**Computed Poisson's ratio, volume per atom, elastic constant C12 and elastic constant C11 for crystals of two elements**

Calculations with SevenNet-0, carried out in SevenNet, provide the Poisson's ratio, volume per atom, elastic constant C12 and elastic constant C11 of the 15 crystals of two elements listed below.

| crystal | Poisson's ratio | volume per atom (Å³) | C12 (GPa) | C11 (GPa) |
|---|---|---|---|---|
| RuO2 (Pa-3) | 0.362 | 9.8 | 222.08 | 372.0 |
| HfO2 (fluorite) | 0.307 | 10.9 | 117.19 | 481.9 |
| Fe13Si3 (Pm-3m) | 0.360 | 11.2 | 162.10 | 197.6 |
| TaFe2 (cubic Laves) | 0.362 | 13.0 | 127.66 | 219.2 |
| Fe3Pt (Cu3Au type) | 0.412 | 13.1 | 152.97 | 164.2 |
| NbW3 (P4/mmm) | 0.421 | 16.6 | 267.30 | 366.0 |
| CdO (wurtzite) | 0.402 | 17.0 | 80.38 | 116.0 |
| Ta3Mo2 (R-3m) | 0.429 | 17.2 | 204.15 | 271.1 |
| PtAs2 (Pa-3) | 0.407 | 18.5 | 112.52 | 174.9 |
| CaPd (CsCl type) | 0.355 | 22.1 | 49.56 | 72.2 |
| Li3Y (Fm-3m) | 0.327 | 23.7 | 18.75 | 31.4 |
| LiBi (P4/mmm) | 0.380 | 23.9 | 42.48 | 62.9 |
| GdCd2 (cubic Laves) | 0.355 | 24.8 | 34.71 | 61.6 |
| Ge3Sn5 (P-43m) | 0.370 | 31.8 | 33.61 | 55.1 |
| Nb2Se5 (I4/mmm) | 0.365 | 40.9 | 62.86 | 85.1 |

As a rule, though not without exceptions, the crystals with the larger volume per atom are those with the lower elastic constant C11. This does not hold for Nb2Se5 and Li3Y. The volume per atom is 40.9 Å³ for Nb2Se5 and 23.7 Å³ for Li3Y, whereas the elastic constant C11 is 85.1 GPa for Nb2Se5 and 31.4 GPa for Li3Y, so that the elastic constant C11 of Nb2Se5 is higher. A mean volume per atom of 12.4 Å³ is obtained for the 3 crystals that contain iron, against 21.4 Å³ for all others. Of the crystals in the table, Nb2Se5 has the largest volume per atom, at 40.9 Å³, and RuO2 has the smallest, at 9.8 Å³.